**Results: ionisation energy and minimum direct gap of films that contain indium**

This section reports the ionisation energy and minimum direct gap of 14 films that contain indium. The values were calculated with VASP 6.6.1, using r2SCAN+D3(BJ). The crystal structures used here had previously been relaxed with r2SCAN.

| crystal | crystal structure | film | ionisation energy (eV) | minimum direct gap (eV) |
|---|---|---|---|---|
| In2O3(100) | C2/m | 5.8 Å | 6.494 | 1.244 |
| Al2InSb3(100) | Imm2 | 8.9 Å | 5.015 | 1.215 |
| InAs(11-20) | wurtzite | 10.7 Å | 5.247 | 1.143 |
| Ga3In2As4P(11-20) | R3m | 8.2 Å | 5.260 | 1.513 |
| In2SbAs(11-20) | R3m | 8.9 Å | 4.956 | 1.004 |
| AlIn2Sb2As(010) | Imm2 | 19.8 Å | 4.781 | 0.679 |
| AlIn2P3(010) | Cc | 7.0 Å | 5.594 | 1.882 |
| InBSb2(11-20) | P3m1 | 4.0 Å | 5.123 | 0.968 |
| GaIn2SbAs2(010) | Imm2 | 12.9 Å | 4.747 | 0.827 |
| AlInSbP(11-20) | R3m | 8.5 Å | 5.313 | 1.467 |
| GaInSbP(11-20) | P3m1 | 4.2 Å | 5.441 | 1.721 |
| Ga2InSbAs2(11-20) | P3m1 | 4.3 Å | 5.337 | 1.837 |
| Al3GaIn2As3P3(010) | Cm | 18.2 Å | 5.487 | 1.716 |
| LuInO3(10-11) | R-3 | 9.2 Å | 5.265 | 2.313 |

The minimum direct gaps range from 0.679 eV for AlIn2Sb2As(010) to 2.313 eV for LuInO3(10-11). A broad positive relation between minimum direct gap and ionisation energy is observed: a larger minimum direct gap mostly goes with a higher ionisation energy. Compare LuInO3(10-11) and In2O3(100): the minimum direct gap is larger for LuInO3(10-11) (2.313 eV against 1.244 eV), whereas the ionisation energy of LuInO3(10-11) is lower (5.265 eV against 6.494 eV). This does not follow the tendency. The 8 crystals that contain antimony have a mean minimum direct gap of 1.215 eV, against 1.635 eV for the rest.